**Computed density of states near the Fermi level, mean nearest-neighbour distance and band gap, crystals that contain sodium**

I ran LAK calculations in VASP for 7 crystals that contain sodium and collected their density of states near the Fermi level, mean nearest-neighbour distance and band gap in the table below.

| crystal | structure | DOS within 0.2 eV of the Fermi level (states/eV per atom) | mean nearest-neighbour distance (Å) | band gap (eV) |
|---|---|---|---|---|
| NaNdZr2O6 | Fm-3m | 0.8 | 2.25 | 0.0 |
| NaAs | P4/mmm | 0.3 | 2.97 | 0.0 |
| NaAs | zinc blende | 2.2 | 2.84 | 0.0 |
| NaSrTa2O6 | Cmmm | 0.2 | 2.15 | 0.0 |
| NaAlPt3 | P6/mmm | 0.3 | 2.62 | 0.0 |
| NaSc2AgTe2Se2 | P4/mmm | 0.2 | 2.90 | 0.0 |
| NaPt3B | P6/mmm | 0.3 | 2.29 | 0.0 |

Set side by side, the densities of states near the Fermi level and mean nearest-neighbour distances of these crystals show no clear pattern. The mean nearest-neighbour distance ranges from 2.15 Å for NaSrTa2O6 to 2.97 Å for NaAs (P4/mmm).

I keep in mind that calculations like these say nothing about whether each crystal can be made, and some exist only on paper.